### Table of maximum atomic spin moment and density of states near the Fermi level for point defects in crystals that contain nitrogen

The maximum atomic spin moment and density of states near the Fermi level of 6 point defects in crystals that contain nitrogen follow. They were calculated with SIESTA, using LDA. The crystal structures were relaxed beforehand with a different method, PBE.

```json
[
  {"crystal": "Zr2HfCrN4", "crystal structure": "R3m", "defect": "Co-doped, cell of 32 atoms", "max. spin moment of an atom (μB)": 2.08, "DOS within 0.4 eV of the Fermi level (states/eV per atom)": 0.304},
  {"crystal": "ScV4N5", "crystal structure": "P4/mmm", "defect": "V vacancy, cell of 29 atoms", "max. spin moment of an atom (μB)": 0.00, "DOS within 0.4 eV of the Fermi level (states/eV per atom)": 0.558},
  {"crystal": "Zr3VN4", "crystal structure": "Pm-3m", "defect": "Pb-doped, cell of 32 atoms", "max. spin moment of an atom (μB)": 1.64, "DOS within 0.4 eV of the Fermi level (states/eV per atom)": 0.365},
  {"crystal": "Ta2NbVN4", "crystal structure": "Cm", "defect": "Ta vacancy (site 1 of 2), cell of 23 atoms", "max. spin moment of an atom (μB)": 0.68, "DOS within 0.4 eV of the Fermi level (states/eV per atom)": 0.307},
  {"crystal": "ZrTiVN3", "crystal structure": "P3m1", "defect": "N vacancy (next to 3 Ti and 3 V), cell of 23 atoms", "max. spin moment of an atom (μB)": 0.09, "DOS within 0.4 eV of the Fermi level (states/eV per atom)": 0.505},
  {"crystal": "ZrHfCrN3", "crystal structure": "P3m1", "defect": "Cr vacancy, cell of 23 atoms", "max. spin moment of an atom (μB)": 1.73, "DOS within 0.4 eV of the Fermi level (states/eV per atom)": 0.295}
]
```

The maximum atomic spin moment and the density of states near the Fermi level tend to move in opposite directions. A larger maximum atomic spin moment usually comes with a lower density of states near the Fermi level. An exception: Co-doped Zr2HfCrN4 has a larger maximum atomic spin moment than the Cr vacancy in ZrHfCrN3 (2.08 μB against 1.73 μB). Its density of states near the Fermi level is higher all the same (0.304 states/eV per atom against 0.295 states/eV per atom).